## Substitution energy and density of states near the Fermi level of titanium-doped crystals

We now look at 8 titanium-doped crystals. Their substitution energy and density of states near the Fermi level, as given below, come from r2SCAN calculations carried out in VASP 6.6.1.

| crystal | crystal structure | defect | substitution energy (eV) | DOS within 0.4 eV of the Fermi level (states/eV per atom) |
|---|---|---|---|---|
| AlRu | CsCl type | Ti-doped, cell of 32 atoms | -0.04 | 0.62 |
| ZrHfSbAs | P6_3mc | Ti-doped, cell of 32 atoms | 0.71 | 0.32 |
| W2C | P-31m | Ti-doped, cell of 27 atoms | -2.07 | 0.49 |
| NbSi2 | P6_422 | Ti-doped, cell of 27 atoms | -0.03 | 0.30 |
| V3Ni | Pm-3n | Ti-doped, cell of 32 atoms | -0.09 | 1.22 |
| Hf8C5 | R-3m | Ti-doped, cell of 26 atoms | 0.14 | 0.38 |
| NbPt2Si3 | Pmc2_1 | Ti-doped, cell of 24 atoms | 0.18 | 0.33 |
| ZrTa4C5 | C2/m | Ti-doped, cell of 30 atoms | -0.93 | 0.27 |

For the density of states near the Fermi level, the two extremes are Ti-doped V3Ni, at 1.22 states/eV per atom, and Ti-doped ZrTa4C5, at 0.27 states/eV per atom. If we compare the substitution energy with the density of states near the Fermi level, no consistent pattern appears for these crystals. The defect energies are for neutral defects, with atoms exchanged with the pure elements.